**Table of density and volume per atom for crystals of three elements**

The table lists 12 crystals of three elements together with their density and volume per atom, as calculated with PBE+D3(BJ) in GPAW. We did not calculate the mean atomic mass. It is simply worked out from the formula.

| crystal | structure | density (g/cm³) | volume per atom (Å³) | mean atomic mass (u) |
|---|---|---|---|---|
| ReMoTe4 | P-6m2 | 9.15 | 24.0 | 132 |
| HfPt2Se6 | P-3m1 | 8.94 | 21.5 | 116 |
| Ta4Se5S3 | Pm | 8.16 | 20.6 | 101 |
| SbSI | Pnma | 5.40 | 28.8 | 94 |
| VMo3Se8 | Pmm2 | 6.91 | 19.4 | 81 |
| Ga4Se3S | P3m1 | 4.75 | 24.0 | 68 |
| Ga2SeS | P-6m2 | 4.49 | 23.2 | 63 |
| Zr2HfS6 | C2/m | 4.71 | 21.7 | 61 |
| MgCd3S4 | Amm2 | 4.19 | 24.3 | 61 |
| SbI3F8 | P-1 | 4.05 | 22.4 | 55 |
| SiSeS | Pban | 3.03 | 25.5 | 46 |
| VAsO5 | P-1 | 3.25 | 15.0 | 29 |

Where the mean atomic mass is higher, the density is usually higher too. A case that breaks the pattern is SbSI next to VMo3Se8. Its mean atomic mass is higher, 94 u compared with 81 u, and still its density is lower, 5.40 g/cm³ compared with 6.91 g/cm³. Why is SbSI less dense than VMo3Se8 when its atoms are heavier? They are spread out more, at 28.8 Å³ per atom compared with 19.4 Å³. Density is mean atomic mass over volume per atom, so the larger volume settles it. The density ranges from 3.03 g/cm³ for SiSeS up to 9.15 g/cm³ for ReMoTe4.